**Minimum optical phonon frequency, elastic constant C12 and elastic constant C13 for a set of crystals that contain rubidium**

This table records the minimum optical phonon frequency, elastic constant C12 and elastic constant C13 calculated for 8 crystals that contain rubidium. UPET was used with PET-OMat-S throughout.

```
crystal              min. optical phonon at Γ (cm⁻¹)  C12 (GPa)  C13 (GPa)
CsRbCa2Cl6 (P4/mmm)                               14      10.11       9.88
Rb6AsP (P-6m2)                                    36      11.40       4.45
RbBiTe2 (R-3m)                                    51      11.80      15.99
RbTaBr3 (P6_3/mmc)                              -133      16.87      -3.67
RbGaCuN2 (P-4m2)                                  44      36.50      30.68
Rb2HfCdSe4 (P-6m2)                                22      36.82       7.09
RbCrCuN2 (P-4m2)                                  56      42.45      24.67
RbTiCuN2 (P-4m2)                                  63      75.64      23.82
```

- Crystals with a higher minimum optical phonon frequency mostly had a higher elastic constant C13 as well.
- Rb6AsP and CsRbCa2Cl6 went against this. With a minimum optical phonon frequency of 36 cm⁻¹, Rb6AsP exceeded CsRbCa2Cl6, at 14 cm⁻¹, yet the elastic constant C13 of Rb6AsP was 4.45 GPa and thus lower than the 9.88 GPa of CsRbCa2Cl6.
- The highest elastic constant C13 in the table, 30.68 GPa, was found for RbGaCuN2. The lowest, -3.67 GPa, was found for RbTaBr3.
- Averaged over the 3 crystals that contain copper, the elastic constant C13 was 26.39 GPa. For the rest it was 6.75 GPa.

Imaginary phonon frequencies were written as negative numbers in the table. Where they appeared, the structure was taken to be unstable in the given form.